Lattice parameter a, elastic constant C44, Young's modulus and elastic constant C11 for a set of crystals with the bcc structure

The lattice parameter a, elastic constant C44, Young's modulus and elastic constant C11 given here for 9 crystals with the bcc structure came from MACE-MPA-0 calculations run in MACE.

| crystal | a (Å) | C44 (GPa) | Young's modulus (GPa) | C11 (GPa) |
|---|---|---|---|---|
| Na | 4.184 | 6 | 7.0 | 8.15 |
| Rb | 5.613 | 2 | 4.9 | 8.70 |
| Sr | 4.766 | 13 | 11.1 | 12.24 |
| Li | 3.430 | 15 | 22.0 | 21.86 |
| Mg | 3.566 | 34 | 31.5 | 40.18 |
| Mn | 2.801 | 131 | 189.3 | 161.32 |
| Ta | 3.319 | 39 | 97.3 | 240.55 |
| V | 2.979 | 7 | 58.7 | 270.54 |
| W | 3.175 | 143 | 398.1 | 586.67 |

Of all entries, W had the highest elastic constant C11, at 586.67 GPa, and Na the lowest, at 8.15 GPa. Where the elastic constant C11 was higher, the Young's modulus was mostly higher too. An example that did not follow was V against Mn. The elastic constant C11 was 270.54 GPa for V and 161.32 GPa for Mn, yet the Young's modulus of V (58.7 GPa) was lower than that of Mn (189.3 GPa).